This table holds calculated mean nearest-neighbour distance and density of states near the Fermi level for 12 crystals of four elements. The method was r2SCAN+D3(BJ), and the program GPAW 26.7.0.

```
crystal,structure,mean nearest-neighbour distance (Å),DOS within 0.2 eV of the Fermi level (states/eV per atom)
GaIn2Se2S2,P3m1,2.486,0.430
PdPtTeS,R3m,2.467,0.527
NbGaTe2Se2,P-6m2,2.699,1.088
NbInTe2Se2,P-6m2,2.773,1.142
TiTaSnS6,P3m1,2.481,0.277
TaMoTe2S2,P3m1,2.547,0.531
TaNbSeS3,P3m1,2.488,0.834
TiWSe2S2,P3m1,2.457,0.261
TiSiP2I2,Pm,2.464,0.240
Pt2TeSeS2,P3m1,2.516,0.582
TaWSe2S2,P-6m2,2.497,0.416
TiReTe2S2,P3m1,2.515,0.634
```

The data show that a larger mean nearest-neighbour distance is usually found alongside a higher density of states near the Fermi level. Compared with TaMoTe2S2, TaNbSeS3 has a higher density of states near the Fermi level, 0.834 states/eV per atom against 0.531 states/eV per atom. Its mean nearest-neighbour distance, however, is smaller: 2.488 Å against 2.547 Å. The 3 crystals that contain niobium have a mean density of states near the Fermi level of 1.021 states/eV per atom. The others have a mean of 0.433 states/eV per atom. The density of states near the Fermi level ranges from 0.240 states/eV per atom for TiSiP2I2 to 1.142 states/eV per atom for NbInTe2Se2.